Listed below are 20 crystals of three elements with their formation energy, density and mean nearest-neighbour distance, as obtained from PET-OMat-S calculations in UPET.

\begin{tabular}{lrrrr}
\hline
crystal & structure & formation energy (eV/atom) & density (g/cm³) & mean nearest-neighbour distance (Å) \\
\hline
GaAl3N4 & Pm & -1.2256 & 3.9 & 1.908 \\
ScInN2 & R3m & -0.8102 & 5.1 & 2.129 \\
TaSeN & P2\_1/c & -0.7083 & 10.3 & 2.278 \\
Zr4HfN5 & R-3m & -1.8183 & 8.5 & 2.279 \\
Ni2AsP & C2/m & -0.3567 & 6.9 & 2.321 \\
ZrHfC2 & Imma & -0.9581 & 9.5 & 2.333 \\
In3P2N & Pm & -0.0495 & 5.2 & 2.350 \\
Zn7SeS6 & Imm2 & -0.8009 & 4.2 & 2.366 \\
Al4InP5 & R3m & -0.5316 & 2.9 & 2.395 \\
CoAgGe2 & Pmn2\_1 & 0.0724 & 7.7 & 2.450 \\
AlAgSe2 & Amm2 & -0.4928 & 4.7 & 2.466 \\
AlFe3Co4 & Im-3m & -0.1888 & 7.7 & 2.468 \\
CaTi2S4 & spinel & -1.4346 & 2.8 & 2.533 \\
ScHfCo4 & F-43m & -0.3574 & 9.5 & 2.559 \\
Al3NiAg3 & Cm & -0.1863 & 7.1 & 2.577 \\
TiRu2Mo & P4/mmm & -0.2718 & 9.8 & 2.646 \\
In3Sb2P & Imm2 & -0.1293 & 5.2 & 2.685 \\
InAu3Pd & P3m1 & -0.1163 & 13.3 & 2.726 \\
InAlSb2 & Pmc2\_1 & -0.1186 & 4.8 & 2.741 \\
CaMg9Co2 & P6/mmm & 0.0729 & 2.3 & 2.741 \\
\hline
\end{tabular}

Crystals with a higher formation energy tend to have a larger mean nearest-neighbour distance. An exception is Ni2AsP: its formation energy is higher than that of CaTi2S4 (−0.3567 eV/atom against −1.4346 eV/atom), but its mean nearest-neighbour distance is smaller (2.321 Å against 2.533 Å).